Below are formation energy and volume per atom for 13 crystals of four elements. They come from calculations with MACE-MPA-0, carried out in MACE 0.3.16.

```
crystal     structure  formation energy (eV/atom)  volume per atom (Å³)
Mg2ZnCdTe4         Cm                      −0.685                 34.02
Sn2PbSeS2        Cmcm                      −0.457                 26.78
AlGa7As7P          Cm                      −0.377                 23.32
Al2Ga6As7P       P3m1                      −0.393                 23.29
Sr2ZrHfO6       Fm-3m                      −3.437                 14.48
RbKNb2O6          R3m                      −2.561                 14.07
ScGa3In2N6         Cm                      −0.481                 13.56
HfTiPb2O6        I4/m                      −2.579                 13.36
BaSrTi2O6       Fm-3m                      −3.251                 12.70
Zr2HfCN2         P3m1                      −1.528                 12.28
Co2Ni4PdPt       Pmmm                       0.000                 12.25
HfSi4GeN8         I-4                      −0.885                 10.99
Li2TaAsO6          R3                      −2.228                  9.96
```

Sorting by volume per atom does not bring the formation energies into any recognisable order. Of all entries, Mg2ZnCdTe4 shows the largest volume per atom (34.02 Å³) and Li2TaAsO6 the smallest (9.96 Å³). Among the 5 crystals that contain oxygen, the mean volume per atom is 12.91 Å³, compared with 19.56 Å³ for the remaining ones.